We now look at 14 crystals of space group Cm that contain selenium. Their density, formation energy and mean nearest-neighbour distance, as given below, come from PBEsol calculations carried out in the unnamed plane-wave code.

| crystal | density (g/cm³) | formation energy (eV/atom) | mean nearest-neighbour distance (Å) |
|---|---|---|---|
| CaCu2SiSeS3 | 3.87 | -0.8454 | 2.2552 |
| Zn2AlAgSe3S | 4.97 | -0.6543 | 2.3613 |
| Cd2SeS | 5.29 | -0.6041 | 2.5490 |
| Zn3HgSe4 | 6.20 | -0.5311 | 2.4656 |
| ZnBe2CdTe2Se2 | 5.42 | -0.4800 | 2.3691 |
| CdCu2SnSeS3 | 5.16 | -0.4182 | 2.3436 |
| Cd4Sn2Te3Se3 | 6.97 | -0.3674 | 2.8447 |
| ZnCdHg4Se6 | 7.31 | -0.3367 | 2.5602 |
| Sn4Te2SeS5 | 5.18 | -0.3251 | 2.6436 |
| Zn2SnTe2Se | 5.53 | -0.2965 | 2.6079 |
| Ge2SnTe2Se | 6.31 | -0.1916 | 2.7871 |
| Ge4TeSe2S5 | 4.86 | -0.1885 | 2.4559 |
| Cu2GeSe3 | 5.66 | -0.1740 | 2.3655 |
| Ge2BiSb3Te5Se3 | 6.32 | -0.0819 | 2.7322 |

There is a general tendency for the mean nearest-neighbour distance to be larger in crystals whose density is higher. Compare Zn3HgSe4 with Sn4Te2SeS5. Although the density of Zn3HgSe4 (6.20 g/cm³) is higher than that of Sn4Te2SeS5 (5.18 g/cm³), the mean nearest-neighbour distance of Zn3HgSe4 (2.4656 Å) is smaller than that of Sn4Te2SeS5 (2.6436 Å).

Likewise, ZnCdHg4Se6 and Ge2SnTe2Se do not follow the tendency. With 7.31 g/cm³, the density of ZnCdHg4Se6 is higher than the 6.31 g/cm³ of Ge2SnTe2Se, but its mean nearest-neighbour distance of 2.5602 Å is smaller than the 2.7871 Å found for Ge2SnTe2Se. The 6 crystals that contain sulfur have a mean density of 4.89 g/cm³, while the others have a mean of 6.21 g/cm³.